# Calculated work function and surface energy for films with (010) faces that contain sulfur

The table lists 16 films with (010) faces that contain sulfur with their work function and surface energy. We calculated these values with PBEsol, using GPAW.

```
crystal          crystal structure    film  work function (eV)  surface energy (J/m²)
TiMo2S4(010)                  C2/m   6.3 Å               4.795                    1.1
Pt3Se4S2(010)                 C2/m  11.1 Å               5.226                    1.2
NbVS4(010)                    Cmmm  12.4 Å               5.362                    0.4
Pb6SeS5(010)                  C2/m  18.9 Å               4.215                    0.5
Ru2SnSeS2(010)                  Pc   6.0 Å               4.559                    1.2
Ti2SO(010)                    Imm2   6.1 Å               3.550                    1.6
CuAsS(010)                    Pnma   7.5 Å               5.061                    0.5
TiNiS2(010)                   Imm2  11.2 Å               5.125                    1.1
Pt6Te5S(010)                    Cm  17.5 Å               4.828                    1.0
MoCS(010)                   Cmc2_1  10.1 Å               4.687                    0.0
MgCd3S4(010)                P2_1/m   9.5 Å               5.017                    0.8
Pb6Te3Se2S(010)               C2/m   6.6 Å               4.437                    0.5
PdSeS(010)              P2_12_12_1  11.5 Å               4.643                    0.6
Ta2S5(010)                    Pmmn  21.9 Å               5.392                    0.6
TaNbCS(010)                   Imm2   6.3 Å               4.653                    2.5
InS(010)                      Pnnm  10.7 Å               4.357                    0.8
```

We find no clear trend between the surface energy and the work function.